**Crystals with the antifluorite structure: density and volume per atom**

I ran PBE calculations in VASP for 12 crystals with the antifluorite structure, and the table collects the resulting density and volume per atom. Unlike the other values, the mean atomic mass comes straight from the chemical formula.

\begin{tabular}{lrrr}
\hline
crystal & mean atomic mass (u) & density (g/cm³) & volume per atom (Å³) \\
\hline
Co2S & 49.98 & 7.3 & 11.31 \\
Rh2O & 73.94 & 9.5 & 12.95 \\
Mg2C & 20.21 & 2.5 & 13.53 \\
Fe2Ru & 70.92 & 8.5 & 13.83 \\
Ni2Ir & 103.20 & 11.5 & 14.91 \\
W2Si & 131.92 & 13.1 & 16.77 \\
Li2As & 29.60 & 2.6 & 18.55 \\
Hg2O & 139.06 & 12.1 & 19.02 \\
Ca2C & 30.72 & 2.5 & 20.76 \\
Hg2Si & 143.09 & 10.0 & 23.83 \\
Sr2C & 62.42 & 4.0 & 25.70 \\
Tl2Se & 162.58 & 7.5 & 36.11 \\
\hline
\end{tabular}

Averaging the density gives 3.0 g/cm³ for the 3 crystals that contain carbon and 9.1 g/cm³ for all the others. The mean atomic mass and the density largely move in step: the higher the one, the higher the other, as a rule. The tendency does not hold for Tl2Se compared with Ni2Ir. Although the mean atomic mass of Tl2Se is higher (162.58 u against 103.20 u), its density, 7.5 g/cm³, is lower than the 11.5 g/cm³ of Ni2Ir. Why is Tl2Se less dense than Ni2Ir when its atoms weigh more? They are spread out more, at 36.11 Å³ per atom compared with 14.91 Å³. Density is simply the mean atomic mass divided by the volume per atom, and here the volume wins.